Each of the 8 films with (001) faces in the table was calculated with r2SCAN using GPAW 26.7.0, and the columns give their work function and density of states near the Fermi level.

```
crystal	crystal structure	film	work function (eV)	DOS within 0.2 eV of the Fermi level (states/eV per atom)
RhGe(001)	Pnma	6.5 Å	4.8	0.303
ZrN(001)	rock salt	9.1 Å	1.9	0.480
CuS2(001)	Pa-3	8.6 Å	5.3	0.626
RhTe2(001)	Pa-3	6.4 Å	4.6	0.894
Cu6Ag(001)	C2/m	5.7 Å	4.4	0.306
Ti2MoSi6(001)	C222	19.4 Å	3.7	0.486
HfSi(001)	Pnma	10.4 Å	4.1	0.560
MoO2(001)	P4_2/mnm	6.7 Å	4.2	0.207
```

Knowing the density of states near the Fermi level of a crystal in this table tells us little about its work function.